# Mean nearest-neighbour distance, formation energy and density for a set of crystals of four elements

This table contains 11 crystals of four elements and their mean nearest-neighbour distance, formation energy and density, each calculated with RPBE in GPAW. The results do not indicate which of these crystals can actually be made. Some of them have so far only been proposed on paper.

```
crystal	mean nearest-neighbour distance (Å)	formation energy (eV/atom)	density (g/cm³)
CuAgAu2Sn2 (Cmcm)	2.794	-0.0787	10.774
SrCdPCl (Pmm2)	2.707	-0.9563	3.817
CaCdPCl (Pmm2)	2.642	-0.9560	3.549
Ga2InSbP2 (P3m1)	2.486	-0.2512	4.572
YRe2SiB (Cmcm)	2.282	-0.4356	10.118
Sc2AlBP4 (Pm)	2.253	-0.5703	2.596
K2TaNbO6 (Fm-3m)	2.194	-2.4015	5.576
LaLuAl2O6 (Fm-3m)	2.054	-2.9106	7.052
LaScAl2O6 (Fm-3m)	2.043	-2.7957	5.159
AlGaIn2O6 (P-6m2)	2.007	-1.7808	5.854
HfSi2GeO8 (Cmm2)	1.848	-2.1935	6.074
```

CuAgAu2Sn2 shows the highest formation energy, −0.0787 eV/atom, while LaLuAl2O6 shows the lowest formation energy, −2.9106 eV/atom. As a rule, though with exceptions, the crystals with a higher formation energy also have a larger mean nearest-neighbour distance. The tendency does not hold for YRe2SiB and SrCdPCl. Although YRe2SiB has the higher formation energy, −0.4356 eV/atom compared with −0.9563 eV/atom, its mean nearest-neighbour distance of 2.282 Å is smaller than the 2.707 Å of SrCdPCl. HfSi2GeO8 and LaLuAl2O6 form a further exception: HfSi2GeO8 has the higher formation energy (−2.1935 eV/atom against −2.9106 eV/atom), yet its mean nearest-neighbour distance is smaller than that of LaLuAl2O6 (1.848 Å against 2.054 Å). The mean formation energy is −2.4164 eV/atom among the 5 crystals that contain oxygen and −0.5413 eV/atom among the others.